The table lists the lattice parameter c and volume per atom of 18 crystals of the NiAs type, all calculated with r2SCAN+SOC in the unnamed plane-wave code.

| crystal | c (Å) | volume per atom (Å³) |
|---|---|---|
| AuBi | 5.560 | 25.8 |
| IrPb | 5.594 | 21.0 |
| TaN | 5.627 | 10.6 |
| AuSi | 5.440 | 17.7 |
| AuPb | 5.612 | 25.2 |
| BaO | 6.616 | 20.5 |
| CoTe | 5.336 | 17.3 |
| ZrN | 5.486 | 12.1 |
| SrO | 6.209 | 16.9 |
| NbRh | 5.392 | 17.8 |
| CuSn | 5.003 | 18.6 |
| NbN | 5.582 | 10.7 |
| MoN | 5.526 | 10.0 |
| AuSn | 5.567 | 22.8 |
| NbPt | 5.341 | 18.9 |
| NbS | 6.632 | 15.6 |
| ThSi | 7.387 | 28.4 |
| NbCu | 4.687 | 16.3 |

Knowing the volume per atom here tells you little about the lattice parameter c. Looking at volume per atom, the range runs from 10.0 Å³ for MoN up to 28.4 Å³ for ThSi. The mean volume per atom is 10.8 Å³ for the 4 crystals that contain nitrogen and 20.2 Å³ for all the others.